## Numerical results for films that contain zinc: band gap and ionisation energy

The following table holds the band gap and ionisation energy of 9 films that contain zinc. The values come from calculations in GPAW 26.7.0 with local orbitals with PBE. All calculations start from structures relaxed earlier with PBEsol.

| crystal | crystal structure | film | band gap (eV) | ionisation energy (eV) |
|---|---|---|---|---|
| Na2Zn2S3(010) | P2_1/c | 10.6 Å | 2.392 | 5.02 |
| ZnCdSe2(11-20) | P3m1 | 4.1 Å | 2.630 | 5.91 |
| CaZn2Sb2(0001) | – | 8 Å, Zn at the surface | 0.323 | 5.10 |
| MgZnO2(100) | Pmn2_1 | 4.9 Å | 2.240 | 5.70 |
| MgZnHgTe3(100) | Imm2 | 4.5 Å | 1.890 | 5.19 |
| ZnSe(110) | zinc blende | 11.9 Å | 1.828 | 5.64 |
| ZnBeS2(11-20) | R3m | 3.6 Å | 4.044 | 6.45 |
| ZnO(001) | rock salt | 10.7 Å | 0.798 | 5.13 |
| TiZnO3(0001) | R-3 | 9.2 Å | 3.120 | 6.47 |

The ionisation energy and the band gap tend to rise together: where the ionisation energy is higher, the band gap is mostly larger as well. Compared with Na2Zn2S3(010), ZnSe(110) has a higher ionisation energy (5.64 eV against 5.02 eV) but a band gap that is smaller (1.828 eV against 2.392 eV). This pair runs against the tendency. Of all entries, TiZnO3(0001) has the highest ionisation energy (6.47 eV) and Na2Zn2S3(010) the lowest ionisation energy (5.02 eV).